In this section we look at 8 crystals of space group C2/c, whose effective hole mass, formation energy and electronic permittivity were calculated with PBEsol in VASP and are given in the table below. Only the mean atomic mass stands apart from the calculated values, because it is determined by the formula.

| crystal | hole mass (mₑ) | formation energy (eV/atom) | electronic relative permittivity | mean atomic mass (u) |
|---|---|---|---|---|
| Li3HF2 | 2.35 | -2.1163 | 2.49 | 10.0 |
| MgSiO3 | 3.32 | -2.9133 | 2.82 | 20.1 |
| Mg3Al2N4 | 0.74 | -1.0633 | 4.89 | 20.3 |
| Na3BS3 | 1.81 | -0.9543 | 3.81 | 25.1 |
| CaCdSi2O6 | 2.18 | -2.6369 | 3.27 | 30.5 |
| CdSi2SnO6 | 1.26 | -2.1898 | 3.99 | 38.3 |
| YNbO4 | 1.77 | -3.3016 | 4.92 | 41.0 |
| SbO2 | 1.27 | -1.4876 | 5.43 | 51.3 |

- Of the crystals in the table, SbO2 has the highest electronic permittivity, 5.43, and Li3HF2 the lowest, 2.49.
- In most cases, a crystal with a higher mean atomic mass also has a higher electronic permittivity, though this should be read as a tendency rather than a strict rule.
- The tendency does not hold for CaCdSi2O6 and Mg3Al2N4. With a higher mean atomic mass (30.5 u against 20.3 u), CaCdSi2O6 still has a lower electronic permittivity (3.27 against 4.89).
- Averaging over the 3 crystals that contain silicon, we obtain an electronic permittivity of 3.36, whereas the rest of the table gives 4.31.